### Minimum direct gaps for a set of crystals that contain germanium

Listed are 8 crystals that contain germanium together with their minimum direct gaps. The numbers come from calculations with PW91, run in PySCF 2.15.1. The geometries used here come from an earlier relaxation with PBEsol, not with the method that produced the tabulated values. Unlike the other columns, the mean atomic mass comes from the formula alone and needs no calculation.

| crystal | structure | mean atomic mass (u) | minimum direct gap (eV) |
|---|---|---|---|
| Si3GeC4 | P3m1 | 26 | 3.4 |
| GeO2 | rutile | 35 | 1.5 |
| Si5Ge | P3m1 | 36 | 1.5 |
| TiGeO4 | Cmmm | 31 | 1.2 |
| GePbSeS | Pmc2_1 | 98 | 0.9 |
| Si5Ge3 | P-43m | 45 | 0.5 |
| Si3Ge5 | P3m1 | 56 | 0.3 |
| GeSnTeSe | R3m | 99 | 0.2 |

As a rough rule in this set, the larger the minimum direct gap, the lower the mean atomic mass, with some pairs breaking the pattern. Si5Ge runs against this trend. Its minimum direct gap is larger than that of TiGeO4 (1.5 eV against 1.2 eV), yet its mean atomic mass is higher (36 u against 31 u). At 3.4 eV, Si3GeC4 tops the table in minimum direct gap, while GeSnTeSe sits at the bottom with 0.2 eV.